# Calculated electron affinity, ionisation energy and band gap across films with (11-20) faces

We computed electron affinity, ionisation energy and band gap with HSEsol in VASP for 10 films with (11-20) faces, and the table gives the results. For the structures, we relied on a prior relaxation with r2SCAN.

| crystal | crystal structure | film | electron affinity (eV) | ionisation energy (eV) | band gap (eV) |
|---|---|---|---|---|---|
| NaBeAs(11-20) | P6_3/mmc | 3.8 Å | 2.3 | 4.65 | 2.31 |
| InCdSbS(11-20) | R3m | 6.6 Å | 3.8 | 5.53 | 1.70 |
| InAs(11-20) | wurtzite | 10.7 Å | 4.1 | 5.47 | 1.39 |
| MgZn4S5(11-20) | R3m | 7.8 Å | 3.1 | 6.90 | 3.80 |
| Pb2TeS(11-20) | R-3m | 4.4 Å | 3.2 | 5.26 | 2.08 |
| Cd5Te4S(11-20) | R3m | 9.0 Å | 3.9 | 5.98 | 2.11 |
| HgCdTe2(11-20) | P3m1 | 4.6 Å | 3.3 | 5.93 | 2.58 |
| InN(11-20) | wurtzite | 5.4 Å | 4.7 | 5.89 | 1.18 |
| RbSbF6(11-20) | R-3 | 11.6 Å | 3.9 | 11.47 | 7.59 |
| AlInAs2(11-20) | P3m1 | 4.1 Å | 3.5 | 6.01 | 2.55 |

The highest ionisation energy in the table belongs to RbSbF6(11-20) (11.47 eV), the lowest to NaBeAs(11-20) (4.65 eV). The band gap and the ionisation energy move in the same direction for most of these crystals, with a larger band gap generally meaning a higher ionisation energy. The tendency does not hold for NaBeAs(11-20) and InN(11-20). The band gap is 2.31 eV for NaBeAs(11-20) and 1.18 eV for InN(11-20), while the ionisation energy is 4.65 eV and 5.89 eV respectively, so the ionisation energy of NaBeAs(11-20) is lower.